The change in volume per atom and density of states near the Fermi level of point defects in crystals that contain aluminium

We calculated the change in volume per atom and density of states near the Fermi level of 10 point defects in crystals that contain aluminium. The calculations used BEEF-vdW and were run in VASP.

| crystal | crystal structure | defect | change in volume (%) | DOS within 0.4 eV of the Fermi level (states/eV per atom) |
|---|---|---|---|---|
| Al3Cu2 | P-3m1 | Ga-doped, cell of 30 atoms | 0.425 | 0.29 |
| AlCo2Si2 | P-3m1 | As-doped, cell of 45 atoms | 0.690 | 0.34 |
| AlRh | CsCl type | Co-doped, cell of 32 atoms | -0.791 | 0.38 |
| Al2Pt | antifluorite | Hg-doped, cell of 24 atoms | 2.255 | 0.39 |
| Al | fcc | Bi-doped, cell of 36 atoms | 3.565 | 0.40 |
| NbAlCo2 | Heusler | Fe-doped, cell of 32 atoms | -0.136 | 0.43 |
| AlNi | CsCl type | 3.12% Hf | 1.160 | 0.45 |
| AlCo | CsCl type | Pb-doped, cell of 32 atoms | 3.192 | 0.61 |
| TiTaAl2 | P4/mmm | Ga-doped, cell of 32 atoms | -0.117 | 0.62 |
| AlRu | CsCl type | 3.7% As | 0.633 | 0.76 |

The data give no clear trend between the change in volume per atom and the density of states near the Fermi level. The largest change in volume per atom belongs to Bi-doped Al, at 3.565 %. The smallest belongs to Co-doped AlRh, at -0.791 %.